## Computed values for crystals of space group I-42m: elastic constant C44 and mean nearest-neighbour distance

The table below lists the elastic constant C44 and mean nearest-neighbour distance of 15 crystals of space group I-42m, all calculated with PBEsol in GPAW. Whether all of these crystals can be prepared is not something calculations of this kind can show. Some of them have so far been described only in theory.

\begin{tabular}{lrr}
\hline
crystal & C44 (GPa) & mean nearest-neighbour distance (Å) \\
\hline
B4Sb2AsP & 126 & 2.067 \\
Al4SeCN2 & 116 & 2.001 \\
Be2GaCuS4 & 64 & 2.164 \\
Al4As3P & 53 & 2.412 \\
Ga2CdGeAs4 & 45 & 2.471 \\
Zn2InCuS4 & 44 & 2.317 \\
Ga2CdSnAs4 & 41 & 2.517 \\
Al4Sb3As & 40 & 2.552 \\
In2CdSiAs4 & 40 & 2.469 \\
In4SbAs2P & 35 & 2.603 \\
AlCd2CuTe4 & 25 & 2.636 \\
Mg2AlCuSe4 & 25 & 2.450 \\
SrLi2GeS4 & 25 & 2.389 \\
Mg2InAgSe4 & 20 & 2.579 \\
NaAlCd2Te4 & 14 & 2.713 \\
\hline
\end{tabular}

The highest elastic constant C44 in the table belongs to B4Sb2AsP (126 GPa), while NaAlCd2Te4 has the lowest (14 GPa). Crystals with a higher elastic constant C44 tend to have a smaller mean nearest-neighbour distance, although the relation is not strict. Not every pair follows this rule. With 41 GPa against 25 GPa, Ga2CdSnAs4 has a higher elastic constant C44 than SrLi2GeS4, but its mean nearest-neighbour distance is larger: 2.517 Å compared with 2.389 Å. Al4Sb3As and Mg2AlCuSe4 also do not follow the tendency. Of the two, Al4Sb3As has the higher elastic constant C44, 40 GPa against 25 GPa. Its mean nearest-neighbour distance, however, is larger, at 2.552 Å against 2.450 Å for Mg2AlCuSe4. Of the crystals listed, 3 contain phosphorus. Their mean elastic constant C44 is 71 GPa, while the mean for all others is 42 GPa.